For 6 crystals of the WC type I computed formation energy, lattice parameter c and density at the revPBE level in SIESTA. The table gives the values.

```
crystal  formation energy (eV/atom)  c (Å)  density (g/cm³)
TaC                          −0.264   2.88             13.7
WP                           −0.382   3.22             12.0
MoP                          −0.657   3.21              7.2
TaP                          −0.933   3.34             10.9
NbP                          −1.007   3.35              6.3
NbN                          −1.216   2.90              8.0
```

I find the highest density for TaC (13.7 g/cm³) and the lowest for NbP (6.3 g/cm³). As a rule, the density is higher where the formation energy is higher, though not in every case. An exception is MoP: its formation energy (−0.657 eV/atom) is higher than that of TaP (−0.933 eV/atom), yet its density (7.2 g/cm³) is lower than that of TaP (10.9 g/cm³).